**Calculated Young's modulus, elastic constant C13, elastic constant C12 and transverse speed of sound of crystals of three elements**

The table below lists the Young's modulus, elastic constant C13, elastic constant C12 and transverse speed of sound of 6 crystals of three elements. All values were calculated with PBE+D3 in VASP 6.6.1.

```
crystal,structure,Young's modulus (GPa),C13 (GPa),C12 (GPa),transverse speed of sound (km/s)
Al3SbAs2,I-4m2,90,47.4,25.1,3.034
Zn2TeS,P-4m2,70,49.0,27.9,2.301
Cd2TeS,P-4m2,36,42.2,29.7,1.558
LaHS,P4/nmm,107,53.3,63.2,2.798
ZnGeN2,R-3m,240,80.7,117.6,3.596
ZnSiN2,R-3m,314,91.9,127.5,4.568
```

A tendency was apparent for the transverse speed of sound to be higher in crystals whose Young's modulus was higher. An exception to this tendency was LaHS: its Young's modulus was higher than that of Al3SbAs2 (107 GPa against 90 GPa), yet its transverse speed of sound was lower (2.798 km/s against 3.034 km/s).

Of the crystals in the table, ZnSiN2 had the highest transverse speed of sound, at 4.568 km/s, and Cd2TeS the lowest, at 1.558 km/s. The 3 crystals that contain sulfur had a mean transverse speed of sound of 2.219 km/s, against 3.733 km/s for the others.